## Calculated band gaps of crystals that contain bromine

Using GPAW 26.7.0, we computed the band gaps of 9 crystals that contain bromine at the PBE0@PBE level. The results are listed in the table. Prior to these calculations, the crystal structures were relaxed with r2SCAN+D3(BJ). The mean atomic mass is included for reference and is fixed by the formula, independent of the calculations.

| crystal | structure | band gap (eV) | mean atomic mass (u) |
|---|---|---|---|
| BeBr2 | Ibam | 7.3 | 56.27 |
| SiBr4 | P2_1/c | 6.1 | 69.54 |
| ZnCdBr2Cl2 | Cm | 5.1 | 68.08 |
| BiBr3 | P2_1/c | 4.2 | 112.17 |
| TeBr4 | I4_1/amd | 3.9 | 89.44 |
| BiSBr | Pnma | 3.3 | 106.98 |
| Ag2IBr | P6_3mc | 2.9 | 105.64 |
| MoTe4Br | P-1 | 1.9 | 114.38 |
| La2GeBr2 | R-3m | 1.3 | 102.05 |

For the majority of entries, a crystal whose mean atomic mass is higher than that of another has a smaller band gap. Comparing BiBr3 and La2GeBr2 shows a deviation from this behaviour, since BiBr3 combines a higher mean atomic mass (112.17 u against 102.05 u) with a band gap that is larger (4.2 eV against 1.3 eV). The band gap ranges from 1.3 eV for La2GeBr2 to 7.3 eV for BeBr2.